Table of maximum shift of a host atom and defect formation energy for hydrogen interstitials in crystals that contain hydrogen

This table reports calculated maximum shift of a host atom and defect formation energy for 6 hydrogen interstitials in crystals that contain hydrogen. The calculations were made with PBEsol in the unnamed code.

```
crystal  crystal structure                            defect  max. shift of a host atom (Å)  defect formation energy (eV)
LiHS                  Ama2  H interstitial, cell of 49 atoms                           1.48                         1.895
LiH2N                  I-4  H interstitial, cell of 65 atoms                           0.72                         1.789
InHO2               Pmn2_1  H interstitial, cell of 33 atoms                           0.32                         0.990
CsRb3H4              Pm-3m  H interstitial, cell of 33 atoms                           0.43                         0.982
ZrH2                I4/mmm  H interstitial, cell of 25 atoms                           0.04                         0.292
ZrH               P4_2/mmc  H interstitial, cell of 33 atoms                           0.05                         0.114
```

A higher defect formation energy usually goes together with a larger maximum shift of a host atom in this table. Compared with the H interstitial in CsRb3H4, the H interstitial in InHO2 has a higher defect formation energy, 0.990 eV against 0.982 eV. Its maximum shift of a host atom, however, is smaller: 0.32 Å for the H interstitial in InHO2 and 0.43 Å for the H interstitial in CsRb3H4. The maximum shift of a host atom is largest for the H interstitial in LiHS and smallest for the H interstitial in ZrH2, with values of 1.48 Å and 0.04 Å. Each defect is neutral, and its energy is stated for atoms exchanged with the pure elements.